## Distance to the site's neighbours and substitution energy for a set of silicon-doped crystals that contain arsenic

Listed are 13 silicon-doped crystals that contain arsenic and their distance to the site's neighbours and substitution energy. The calculations used SevenNet-0 and were carried out in SevenNet 0.13.0.

| crystal | crystal structure | defect | mean distance to neighbours (Å) | substitution energy (eV) |
|---|---|---|---|---|
| Rb3As | P6_3/mmc | Si-doped, cell of 24 atoms | 3.8745 | 2.18 |
| In3Sb2As | Imm2 | Si-doped, +2.25% biaxial strain in the (001) plane, cell of 30 atoms | 2.6391 | 0.82 |
| Li2Mg3As2S | P4/mmm | Si-doped, cell of 32 atoms | 2.7652 | 1.59 |
| Ga3In3As4P2 | Pm | Si-doped, cell of 24 atoms | 2.5293 | 1.11 |
| Al2In3SbAs4 | R3m | Si-doped, cell of 30 atoms | 2.5139 | 1.14 |
| In3As2P | P3m1 | Si-doped, cell of 24 atoms | 2.5963 | 0.93 |
| AlGaIn2As4 | R3m | Si-doped, cell of 32 atoms | 2.4809 | 0.75 |
| AlGaAsN | P3m1 | Si-doped, cell of 32 atoms | 2.3211 | -0.01 |
| InAs | zinc blende | Si-doped, cell of 32 atoms | 2.5987 | 0.88 |
| Al2Ga2Sb3As | R3m | Si-doped, cell of 32 atoms | 2.6432 | 0.82 |
| Ga2InAs3 | Imm2 | Si-doped, cell of 30 atoms | 2.4858 | 0.84 |
| VZn2BAs4 | I-4 | Si-doped, cell of 32 atoms | 2.3881 | -0.62 |
| BaSrPd4As4 | C2/m | Si-doped, cell of 30 atoms | 2.4528 | -0.15 |

In most pairs of crystals, the one with the higher substitution energy also has the larger distance to the site's neighbours. Compare Si-doped Al2In3SbAs4 with Si-doped Al2Ga2Sb3As. With 1.14 eV against 0.82 eV, Si-doped Al2In3SbAs4 has the higher substitution energy. Its distance to the site's neighbours, however, is smaller, at 2.5139 Å against 2.6432 Å. The tendency also fails for Si-doped Ga3In3As4P2 and Si-doped In3Sb2As. With 1.11 eV against 0.82 eV, Si-doped Ga3In3As4P2 has the higher substitution energy, but its distance to the site's neighbours is smaller: 2.5293 Å compared with 2.6391 Å for Si-doped In3Sb2As. The distance to the site's neighbours ranges from 2.3211 Å for Si-doped AlGaAsN to 3.8745 Å for Si-doped Rb3As.

The defects are neutral. Their energies are for atoms exchanged with the pure elements.